Each of the 9 crystals of three elements in this table has its volume per atom and minimum direct gap given, calculated with PBEsol in VASP 6.6.1.

\begin{tabular}{lrr}
\hline
crystal & volume per atom (Å³) & minimum direct gap (eV) \\
\hline
Na4LiF5 (R-3m) & 11.499 & 6.413 \\
Hf5GeN8 (R-3m) & 12.550 & 0.814 \\
B3SbP2 (Cmc2\_1) & 13.475 & 0.457 \\
ZrPbN2 (P4/nmm) & 16.081 & 0.610 \\
K2MgO2 (Immm) & 17.921 & 1.137 \\
NbRhSn (half-Heusler) & 19.163 & 0.909 \\
Ti3GeO8 (P3) & 23.151 & 3.610 \\
Sr3PN (Pm-3m) & 25.226 & 0.378 \\
CdPbTe2 (P-4m2) & 40.126 & 1.157 \\
\hline
\end{tabular}

The minimum direct gap ranges from 0.378 eV for Sr3PN up to 6.413 eV for Na4LiF5. In this table the minimum direct gap and the volume per atom show no clear relation.